For 17 point defects in crystals that contain chromium, the change in volume per atom, density of states near the Fermi level and distance to the site's neighbours were calculated with r2SCAN in the unnamed plane-wave code and are given in the table.

```
crystal    crystal structure                      defect  change in volume (%)  DOS within 0.4 eV of the Fermi level (states/eV per atom)  mean distance to neighbours (Å)
Mg6ZnCrO8             P4/mmm   N-doped, cell of 32 atoms                  −0.4                                                      0.034                            2.060
CrAl10W                 P312  Zn-doped, cell of 36 atoms                   0.0                                                      0.240                            2.765
TiCrN2                  R-3m  Ta-doped, cell of 28 atoms                   1.1                                                      0.279                            2.121
MnCrSb2                 Pnnm  Fe-doped, cell of 32 atoms                  −0.8                                                      0.389                            2.790
CrCo2Si              Heusler  As-doped, cell of 32 atoms                   0.9                                                      0.401                            2.442
CrMo3N4                P-6m2  Cu-doped, cell of 32 atoms                   1.3                                                      0.440                            2.151
CrMoCN                 P-6m2   O-doped, cell of 32 atoms                   0.1                                                      0.448                            2.147
Nb2Cr2CN                P4mm   F-doped, cell of 24 atoms                   1.3                                                      0.451                            2.295
TiCrC2                  R-3m  Mo-doped, cell of 28 atoms                   2.0                                                      0.480                            2.115
CrB                     Cmcm  Cu-doped, cell of 24 atoms                   0.5                                                      0.598                            2.199
Cr3Si                  Pm-3n  Sn-doped, cell of 32 atoms                   3.0                                                      0.694                            2.695
Cr3Ge2                 P-6m2  Si-doped, cell of 30 atoms                  −0.5                                                      0.702                            2.292
Cr23C6                 Fm-3m   W-doped, cell of 29 atoms                   1.5                                                      0.790                            2.582
NbCr2            cubic Laves  Sb-doped, cell of 24 atoms                   2.6                                                      0.924                            2.614
CrRh3             Cu3Au type  Fe-doped, cell of 32 atoms                  −0.4                                                      0.995                            2.681
Cr2N                   P-31m   O-doped, cell of 27 atoms                   0.1                                                      1.045                            1.926
Cr3Rh                  Pm-3n  Au-doped, cell of 32 atoms                   1.0                                                      1.322                            2.638
```

In this set, the change in volume per atom does not follow the density of states near the Fermi level in any clear way.